### Calculated shear modulus, density and mean nearest-neighbour distance for crystals that contain indium

Each row holds one of 7 crystals that contain indium, with its shear modulus, density and mean nearest-neighbour distance as calculated by PET-MAD-S 1.6+D3(BJ) in UPET.

| crystal | structure | shear modulus (GPa) | density (g/cm³) | mean nearest-neighbour distance (Å) |
|---|---|---|---|---|
| YSc2InN4 | Cmme | 129.56 | 5.86 | 2.272 |
| Ga3InP4 | P-43m | 44.50 | 4.38 | 2.383 |
| Ga4InAs5 | I-4 | 37.43 | 5.43 | 2.461 |
| Ga2In2SbAsP2 | Pm | 32.93 | 5.17 | 2.451 |
| AlGaIn3Sb5 | Cm | 23.19 | 5.45 | 2.696 |
| In4TeS3 | Pm | 18.64 | 5.49 | 2.572 |
| GaInSe2 | P6_3mc | 17.03 | 5.29 | 2.556 |

In most cases, a crystal whose shear modulus is higher has a smaller mean nearest-neighbour distance. AlGaIn3Sb5 and GaInSe2 run against this tendency: AlGaIn3Sb5 has the higher shear modulus (23.19 GPa against 17.03 GPa), yet its mean nearest-neighbour distance is larger (2.696 Å against 2.556 Å). The shear modulus ranges from 17.03 GPa for GaInSe2 to 129.56 GPa for YSc2InN4.